Calculation record: change in volume per atom and distance to the site's neighbours of oxygen-doped crystals

The following table holds the change in volume per atom and distance to the site's neighbours of 16 oxygen-doped crystals. The values come from calculations in UPET 0.3.1 with PET-OMAD-S.

```
crystal,crystal structure,defect,change in volume (%),mean distance to neighbours (Å)
TaMoN2,P3m1,"O-doped, cell of 32 atoms",0.50,2.2490
WN,WC type,"O-doped, +1.2% biaxial strain in the (0001) plane, cell of 36 atoms",0.76,2.2999
ZrHfCN,R3m,"O-doped, cell of 28 atoms",0.08,2.3537
Ga3AsN2,P3m1,"O-doped, cell of 24 atoms",1.81,2.1099
V5SiB2,I4/mcm,"O-doped, cell of 32 atoms",-0.64,2.0872
V3GeN,Cmcm,"O-doped, cell of 30 atoms",0.21,1.9953
CaCu2S2,P-3m1,"O-doped, cell of 45 atoms",0.85,2.4217
Ni2B,I4/mcm,"O-doped, cell of 24 atoms",1.71,2.2015
Co9S8,Fm-3m,"O-doped, cell of 34 atoms",-0.11,2.1292
Cr2N,P-31m,"O-doped, cell of 27 atoms",0.42,1.9302
Sc2C,CdI2 type,"O-doped, cell of 27 atoms",-2.14,2.2471
Ti3Al2MoN2,P3m1,"O-doped, cell of 32 atoms",-0.10,2.0846
Cu3N,ReO3 type,"O-doped, cell of 32 atoms",0.69,1.9248
MoB2,R-3m,"O-doped, cell of 24 atoms",0.91,2.1406
TiMoN,Imma,"O-doped, cell of 30 atoms",0.10,2.1185
V3CN2,P-3m1,"O-doped, cell of 24 atoms",0.20,2.1784
```

The change in volume per atom ranges from -2.14 % for O-doped Sc2C to 1.81 % for O-doped Ga3AsN2. In this set, the change in volume per atom does not follow the distance to the site's neighbours in any clear way.